# Calculated mean nearest-neighbour distance, maximum zone-centre phonon frequency without LO shift and effective electron mass for crystals that contain hydrogen

For 11 crystals that contain hydrogen, mean nearest-neighbour distance, maximum zone-centre phonon frequency without LO shift and effective electron mass were calculated with PBEsol, using the unnamed plane-wave code. The table gives the results. Mean atomic mass is a property of the formula, not a result of these runs.

```
crystal        structure  mean atomic mass (u)  mean nearest-neighbour distance (Å)  max. phonon at Γ, no LO shift (cm⁻¹)  electron mass (mₑ)
Ba8P4H2O          I4/mmm                 82.70                                2.758                                 954.5                0.23
NaH            rock salt                 12.00                                2.396                                 519.7                0.46
Ba2ZnH6           I4/mmm                 38.45                                2.139                                1374.5                0.43
Sr2CaGa3Ge3H3         R3                 53.78                                2.099                                1158.0                0.26
Li4AsH            I4_1/a                 17.28                                1.974                                 936.8                0.30
MgCdH3F             Amm2                 26.46                                1.930                                1420.4                0.39
RbKAl2H8            Cmmm                 15.55                                1.898                                1760.1                0.39
Ag2HIO              Pnma                 71.93                                1.826                                3556.7                0.29
KZnInH6            P-6m2                 25.04                                1.804                                1741.8                0.46
Ca2AsH3O6          P-62m                 21.17                                1.451                                3709.7                0.45
NaHO              P2_1/m                 13.33                                1.416                                3665.1                0.47
```

Mostly, the mean atomic mass is lower in crystals whose effective electron mass is larger. Against the trend, Ba2ZnH6 has a larger effective electron mass than Li4AsH, 0.43 mₑ against 0.30 mₑ, and a mean atomic mass that is higher, 38.45 u against 17.28 u. 0.47 mₑ for NaHO is the largest effective electron mass listed. The smallest is 0.23 mₑ, for Ba8P4H2O.